Calculated mean nearest-neighbour distance, density and formation energy of crystals of two elements

For 8 crystals of two elements I computed mean nearest-neighbour distance, density and formation energy at the PBEsol level in VASP. The table gives the values.

```
crystal     structure  mean nearest-neighbour distance (Å)  density (g/cm³)  formation energy (eV/atom)
CdP2         P4_32_12                                2.289              4.2                      -0.112
V2Co     antifluorite                                2.372              6.5                       0.374
Si7Sn9           P3m1                                2.571              4.7                       0.176
AlAs        rock salt                                2.626              4.7                      -0.235
BeTe        rock salt                                2.653              6.1                       0.096
TiAu2          I4/mmm                                2.788             14.9                      -0.488
Ag3Sn            Imm2                                2.880             10.0                      -0.010
PbTe        rock salt                                3.221              8.3                      -0.375
```

I find the largest mean nearest-neighbour distance for PbTe (3.221 Å) and the smallest for CdP2 (2.289 Å). Sorting by mean nearest-neighbour distance shows a tendency: the crystals with a larger mean nearest-neighbour distance mostly have a higher density. An exception is AlAs: its mean nearest-neighbour distance (2.626 Å) is larger than that of V2Co (2.372 Å), yet its density (4.7 g/cm³) is lower than that of V2Co (6.5 g/cm³).